Summary of Young's modulus and Debye temperature for crystals that contain antimony

Listed below are 17 crystals that contain antimony together with their Young's modulus and Debye temperature. These values were obtained from PBEsol calculations in VASP 6.6.1.

```
crystal,Young's modulus (GPa),elastic Debye temperature (K)
Ga4In2Sb3As3 (P3m1),75,254.16
MnCo2Sb (Heusler),199,401.76
GaCu6Sb (Pmm2),126,323.23
Ga2InSbAs2 (Imm2),80,266.10
Ga6Sb3AsP2 (Pm),90,298.54
Al2SbAs (Pmn2_1),85,322.87
TiNiSb (half-Heusler),167,379.36
LiIn3Sb2Te2 (P-4m2),38,171.32
Hf4CoIr3Sb4 (P-43m),205,304.86
Al2GaInSb4 (Pm),67,244.51
In5Sb3As2 (Imm2),58,208.62
Al2GaSbP2 (I-4m2),100,379.65
VNiSb (half-Heusler),140,340.49
Li2Zn2SbP (P-4m2),94,365.52
Al4GaSb5 (R3m),74,275.08
B4SbAsP2 (Pmm2),292,716.72
Li6BiSb (R-3m),61,305.34
```

A tendency is apparent: where the Debye temperature is higher, the Young's modulus is usually higher as well. This does not hold for Al2GaSbP2 and Hf4CoIr3Sb4. The Debye temperature is 379.65 K for Al2GaSbP2 and 304.86 K for Hf4CoIr3Sb4, whereas the Young's modulus is 100 GPa for Al2GaSbP2 and 205 GPa for Hf4CoIr3Sb4, so that the Young's modulus of Al2GaSbP2 is lower. A second exception is given by Li6BiSb and Ga2InSbAs2. Of the two, the higher Debye temperature belongs to Li6BiSb (305.34 K, against 266.10 K for Ga2InSbAs2), while its Young's modulus of 61 GPa is nonetheless lower than the 80 GPa of Ga2InSbAs2. Despite closely similar values of Debye temperature (304.86 K for Hf4CoIr3Sb4, 305.34 K for Li6BiSb), the Young's modulus is 205 GPa for Hf4CoIr3Sb4 and 61 GPa for Li6BiSb.